# Minimum direct gaps in a set of crystals of space group C2

We calculated the minimum direct gaps of 8 crystals of space group C2 with r2SCAN+rVV10, using VASP, and the results are collected in the table. Before these calculations, the structures had been relaxed with a different method, PBE+D3(BJ). The mean atomic mass comes straight from the formula and is not an outcome of the calculations.

| crystal | mean atomic mass (u) | minimum direct gap (eV) |
|---|---|---|
| AlB5P3N3 | 18.0 | 2.15 |
| AlB5Sb3N3 | 40.7 | 1.11 |
| GaB5Sb3N3 | 44.3 | 1.02 |
| AlPTe2S2 | 62.9 | 0.70 |
| InPTe2S2 | 77.5 | 0.59 |
| AlB5As3N3 | 29.0 | 1.84 |
| NbIBrO | 78.9 | 1.08 |
| InB5Sb3N3 | 48.0 | 0.73 |

The largest minimum direct gap in the table belongs to AlB5P3N3, at 2.15 eV, and the smallest to InPTe2S2, at 0.59 eV. On the whole, crystals with a larger minimum direct gap have a lower mean atomic mass, though there are exceptions. NbIBrO does not fit this tendency: its minimum direct gap is larger than that of AlPTe2S2 (1.08 eV against 0.70 eV), yet its mean atomic mass is higher (78.9 u against 62.9 u). Averaged over the 4 crystals that contain aluminium, the minimum direct gap comes to 1.45 eV. For the remaining crystals the mean is 0.85 eV. Consider the series AlB5Sb3N3 1.11 eV, GaB5Sb3N3 1.02 eV, InB5Sb3N3 0.73 eV. Only one element changes, moving down its group, and each step brings a smaller value of the minimum direct gap. A calculation of this kind does not establish that each crystal can be made, and some of these are known only on paper.